Effective hole mass, volume per atom, band gap and effective electron mass of crystals of space group C2, calculated

Scope: 15 crystals of space group C2. Quantities: effective hole mass, volume per atom, band gap and effective electron mass. All were calculated with r2SCAN in VASP 6.6.1.

```
crystal         hole mass (mₑ)  volume per atom (Å³)  band gap (eV)  electron mass (mₑ)
Cd2HgTeSeS               0.138                29.843           0.41                 0.1
In2Ag2Te3Se              0.150                32.477           0.47                 0.1
Zn3Cd6HgTe8Se2           0.195                31.877           0.93                 0.1
Si8Ge7C                  0.222                19.515           0.60                 0.3
Mg3BeGe4P8               0.321                20.891           1.38                 0.3
GaIn3Te2Se2              0.390                30.625           0.50                 0.5
Al2Ag2TeSe3              0.423                26.018           1.68                 0.2
GaIn3Cd2S8               0.565                25.238           1.40                 0.2
ZnCdHgS3                 0.704                21.025           1.20                 0.2
MgZn2CdO4                0.838                13.444           1.36                 0.2
K2Hg3Ge2S8               0.903                26.588           1.82                 0.4
Li3Cu5O4                 1.095                12.447           1.64                 2.2
Al2Ag2SO3                1.892                14.547           1.31                 0.3
LuYSi2O7                 2.548                12.815           5.36                 0.5
Si2CO6                   2.784                10.283           7.12                 0.5
```

The trend is negative. Crystals whose volume per atom is larger usually show a smaller effective hole mass. K2Hg3Ge2S8 and Si8Ge7C do not fit. With 26.588 Å³ against 19.515 Å³, K2Hg3Ge2S8 has the larger volume per atom. Its effective hole mass, 0.903 mₑ, is nonetheless larger than that of Si8Ge7C, 0.222 mₑ. Grouped by whether they contain oxygen: mean volume per atom is 12.707 Å³ for the 5 that do and 26.410 Å³ for those that do not.